**Results for films with (11-20) faces: band gap, ionisation energy and electron affinity**

Listed below are the band gap, ionisation energy and electron affinity of 13 films with (11-20) faces. The numbers come from calculations with HSE06@PBE as the method and GPAW as the code. Lattice and atomic positions were taken from an earlier relaxation carried out with PBEsol.

| crystal | crystal structure | film | band gap (eV) | ionisation energy (eV) | electron affinity (eV) |
|---|---|---|---|---|---|
| BeO(11-20) | wurtzite | 4.0 Å | 6.90 | 8.27 | 1.377 |
| Al3SbAs2(11-20) | P3m1 | 6.2 Å | 0.66 | 5.48 | 4.820 |
| MgCdSeS(11-20) | P3m1 | 8.3 Å | 3.26 | 6.92 | 3.664 |
| La2O3(11-20) | P-3m1 | 3.9 Å | 4.06 | 5.12 | 1.065 |
| Cd2PI(11-20) | P3m1 | 10.9 Å | 1.75 | 5.44 | 3.693 |
| Al2O3(11-20) | R-3c | 4.8 Å | 4.73 | 8.04 | 3.320 |
| CdSe(11-20) | wurtzite | 10.8 Å | 2.19 | 6.32 | 4.125 |
| GeSnTeSe(11-20) | R3m | 8.4 Å | 0.96 | 4.78 | 3.817 |
| Zn2CdHgS4(11-20) | P3m1 | 9.8 Å | 2.56 | 6.46 | 3.900 |
| Zn2SeS(11-20) | R3m | 3.9 Å | 3.71 | 6.68 | 2.970 |
| Mg3P2(11-20) | P-3m1 | 12.4 Å | 1.63 | 4.69 | 3.063 |
| CdPbSeS(11-20) | R3m | 8.2 Å | 1.90 | 5.28 | 3.377 |
| NaLiCl2(11-20) | R-3m | 7.5 Å | 6.06 | 7.57 | 1.510 |

The largest band gap in this set belongs to BeO(11-20) (6.90 eV) and the smallest to Al3SbAs2(11-20) (0.66 eV). The ionisation energy and the band gap move mostly in the same direction: a higher ionisation energy usually goes with a larger band gap. The tendency does not hold for CdSe(11-20) compared with La2O3(11-20). With 6.32 eV its ionisation energy is higher than the 5.12 eV of La2O3(11-20), while its band gap of 2.19 eV is smaller than 4.06 eV.